For 8 crystals of space group R3m, the table gives the mean nearest-neighbour distance, elastic constant C13 and bulk modulus. These are calculated values, obtained with SevenNet-l3i5 in SevenNet.

\begin{tabular}{lrrr}
\hline
crystal & mean nearest-neighbour distance (Å) & C13 (GPa) & bulk modulus (GPa) \\
\hline
GaIn3Sb2P2 & 2.6525 & 26 & 41.54 \\
Zn5Hg2TeS6 & 2.4220 & 40 & 57.75 \\
Si4SnC5 & 1.9127 & 97 & 209.01 \\
AlAgAu & 2.6648 & 100 & 102.77 \\
Zn3Ga2O6 & 1.9799 & 102 & 155.36 \\
Y2Sc2InN5 & 2.3485 & 104 & 180.80 \\
V2CoNiSi8 & 2.3554 & 137 & 168.98 \\
TaWC & 2.1355 & 172 & 213.45 \\
\hline
\end{tabular}

- The mean nearest-neighbour distance ranges from 1.9127 Å for Si4SnC5 up to 2.6648 Å for AlAgAu.
- The bulk modulus and the mean nearest-neighbour distance tend to move in opposite directions: crystals with a higher bulk modulus usually have a smaller mean nearest-neighbour distance.
- One exception: Y2Sc2InN5 has a higher bulk modulus than Zn3Ga2O6 (180.80 GPa against 155.36 GPa), while its mean nearest-neighbour distance is larger (2.3485 Å against 1.9799 Å).